I ran GLLB-SC calculations in GPAW on 11 crystals of three elements to get their band gaps. The table gives the results. The geometries come from an earlier relaxation with PBEsol. Unlike the other columns, the mean atomic mass needs no calculation, since the formula fixes it.

```
crystal                    band gap (eV)  mean atomic mass (u)
CaCdF4 (R-3m)                        8.1                 38.08
Tl2SnSe3 (P-1)                       1.4                127.40
SrTiO3 (P4/mbm)                      3.9                 36.70
ScAl3N4 (Pm-3m)                      4.1                 22.74
NaNbO3 (Pnma)                        4.3                 32.78
AlCuSe2 (I-42d)                      2.5                 62.12
PbTiO3 (cubic perovskite)            3.0                 60.61
SiCO4 (P6_3)                        10.3                 17.35
TiZnO3 (R-3)                         5.2                 32.25
Y3InN4 (Cmmm)                        2.6                 54.70
NaBF4 (Cmcm)                        14.5                 18.30
```

The band gap ranges from 1.4 eV for Tl2SnSe3 to 14.5 eV for NaBF4. Crystals with a larger band gap mostly have a lower mean atomic mass, though not without exceptions. An exception I find is CaCdF4, whose band gap (8.1 eV) is larger than that of ScAl3N4 (4.1 eV) while its mean atomic mass (38.08 u) is higher than that of ScAl3N4 (22.74 u).